**Distance to the site's neighbours and maximum gap near the Fermi level for a set of arsenic-doped crystals**

The table below lists the distance to the site's neighbours and maximum gap near the Fermi level of 9 arsenic-doped crystals. All values were calculated with optB88-vdW in CP2K 2026.2.

```
crystal      crystal structure                                                                 defect  mean distance to neighbours (Å)  max. gap near the Fermi level (eV)
PbSe                 rock salt                                             As-doped, cell of 32 atoms                           3.0547                               0.265
WTeS                     P-3m1  As-doped, −2.25% biaxial strain in the (0001) plane, cell of 24 atoms                           2.5813                               0.265
W2TeSe2S                  P3m1                                             As-doped, cell of 24 atoms                           2.5603                               0.304
Sb2TeSe2                   R3m                                             As-doped, cell of 35 atoms                           2.9855                               0.328
WTe2                  P6_3/mmc                                             As-doped, cell of 24 atoms                           2.5577                               0.451
Si5Ge                     C2/m                                             As-doped, cell of 24 atoms                           2.4810                               0.516
SnPbTeS                    R3m                                             As-doped, cell of 28 atoms                           3.0899                               0.516
WMo3Se3S5                   Pm                                             As-doped, cell of 24 atoms                           2.5738                               0.723
Sr2Ca2BiSbO               I4mm                                             As-doped, cell of 35 atoms                           3.3046                               0.876
```

Knowing the maximum gap near the Fermi level of a crystal in this table says little about its distance to the site's neighbours. The mean maximum gap near the Fermi level is 0.373 eV for the 5 crystals that contain tellurium. It is 0.595 eV for all other crystals in the table.